## Crystals that contain platinum compared by density and longitudinal speed of sound

The table lists the density and longitudinal speed of sound of 11 crystals that contain platinum, calculated with PET-OMat-S in UPET. The mean atomic mass given in the table is obtained from the formula, not from the calculations.

```
crystal        structure  mean atomic mass (u)  density (g/cm³)  longitudinal speed of sound (km/s)
Ti2NiPtSi2        Pmn2_1                 67.61              7.9                                 6.1
MgMnPtO4            Imma                 48.33              6.7                                 5.3
Al6CoPtIr4        P4/mmm                 98.73             12.1                                 5.2
MnFe2Ni8Pt          P4mm                 69.27             10.0                                 5.0
NiPt              P4/mmm                126.89             15.8                                 4.5
Ta8Ni3Pt          I4_122                151.56             15.6                                 4.5
MnCoNiPt            Pmmm                 91.91             12.2                                 4.5
YNiPt4              Cmmm                154.65             14.8                                 4.2
FeNi3Pt4            P4mm                126.53             15.8                                 4.1
YPtSn       half-Heusler                134.23              9.1                                 3.4
PtTe2               Pa-3                150.09             10.0                                 3.3
```

For most crystals in the table, a higher mean atomic mass corresponds to a lower longitudinal speed of sound. The trend is broken by Ta8Ni3Pt and FeNi3Pt4. With 151.56 u, Ta8Ni3Pt has a higher mean atomic mass than FeNi3Pt4 with 126.53 u, but the longitudinal speed of sound of Ta8Ni3Pt (4.5 km/s) is higher than that of FeNi3Pt4 (4.1 km/s). The longitudinal speed of sound ranges from 3.3 km/s for PtTe2 to 6.1 km/s for Ti2NiPtSi2.